The table lists the density of states near the Fermi level and work function of 7 single layers, calculated with LDA in GPAW 26.7.0. Before these calculations, the structures had been relaxed with r2SCAN.

| crystal | DOS within 0.2 eV of the Fermi level (states/eV per atom) | work function (eV) |
|---|---|---|
| ReWTe4 | 0.347 | 4.690 |
| NbSnTe4 | 0.656 | 5.257 |
| HfWTe4 | 0.666 | 4.797 |
| SiSn2Te4Se2 | 0.386 | 5.461 |
| ReWS4 | 0.576 | 4.476 |
| GeSn2Te4Se2 | 0.444 | 5.534 |
| WMoTe4 | 0.166 | 4.787 |

Sorting the crystals by density of states near the Fermi level leaves the work function without any clear order, so the two appear unrelated in this set. Of the crystals in the table, HfWTe4 has the highest density of states near the Fermi level (0.666 states/eV per atom) and WMoTe4 has the lowest density of states near the Fermi level (0.166 states/eV per atom).